Calculated mean nearest-neighbour distance and surface energy of films that contain aluminium

Below are 13 films that contain aluminium with their mean nearest-neighbour distance and surface energy, each calculated in MACE using MACE-MPA-0.

| crystal | crystal structure | film | mean nearest-neighbour distance (Å) | surface energy (J/m²) |
|---|---|---|---|---|
| Al2O3(11-20) | R-3 | 7.2 Å | 1.8169 | 1.587 |
| ScAlO3(001) | Pnma | 4.9 Å | 1.8850 | 1.516 |
| InAlN2(11-20) | R3m | 8.3 Å | 1.9232 | 1.329 |
| Sc3Al2N5(010) | Immm | 4.4 Å | 2.0576 | 0.910 |
| AlGaInP3(11-20) | P3m1 | 6.0 Å | 2.3716 | 0.663 |
| Al2SbP(11-20) | P3m1 | 4.1 Å | 2.3980 | 0.452 |
| AlAs(110) | zinc blende | 8.1 Å | 2.4476 | 0.647 |
| Al2CuPt(100) | P2_1 | 4.7 Å | 2.4883 | 1.050 |
| AlGa2SbAs2(100) | I-4m2 | 8.4 Å | 2.4980 | 0.504 |
| LaAl3Au(100) | I4mm | 6.6 Å | 2.7009 | 1.107 |
| AlIn2Sb3(100) | I-4m2 | 4.5 Å | 2.7543 | 0.368 |
| TiAl(110) | P4/mmm | 7.9 Å | 2.7570 | 1.625 |
| ThLuAl6(11-20) | P-6m2 | 12.6 Å | 2.8259 | 1.125 |

Knowing the mean nearest-neighbour distance of a crystal here says little about its surface energy. With almost equal mean nearest-neighbour distances (2.7543 Å and 2.7570 Å), AlIn2Sb3(100) and TiAl(110) still differ clearly in surface energy: 0.368 J/m² against 1.625 J/m². The mean nearest-neighbour distance ranges from 1.8169 Å for Al2O3(11-20) to 2.8259 Å for ThLuAl6(11-20).